# Crystals that contain strontium and their calculated Poisson's ratio, Debye temperature, bulk modulus and mean nearest-neighbour distance

The following table covers 6 crystals that contain strontium. Their Poisson's ratio, Debye temperature, bulk modulus and mean nearest-neighbour distance are not measured values but results of r2SCAN calculations that I carried out with VASP 6.6.1.

| crystal | structure | Poisson's ratio | elastic Debye temperature (K) | bulk modulus (GPa) | mean nearest-neighbour distance (Å) |
|---|---|---|---|---|---|
| SrNi2O6 | P-31m | 0.349 | 422 | 113.67 | 1.91 |
| SrCuO2 | P4/mmm | 0.255 | 496 | 123.54 | 2.12 |
| Sr2TiSnO6 | Fm-3m | 0.249 | 610 | 176.59 | 2.13 |
| SrHg2 | P6/mmm | 0.315 | 140 | 36.76 | 3.10 |
| K5SrCaP3 | I-4m2 | 0.246 | 270 | 23.61 | 3.25 |
| Sr2Si | antifluorite | 0.238 | 252 | 30.97 | 3.30 |

- A higher Poisson's ratio usually goes with a smaller mean nearest-neighbour distance in this table.
- SrHg2 does not fit this tendency: its Poisson's ratio is higher than that of SrCuO2 (0.315 against 0.255), yet its mean nearest-neighbour distance is larger (3.10 Å against 2.12 Å).
- With a Poisson's ratio of 0.249, Sr2TiSnO6 is close to K5SrCaP3 at 0.246. Their mean nearest-neighbour distances, 2.13 Å and 3.25 Å, are clearly different.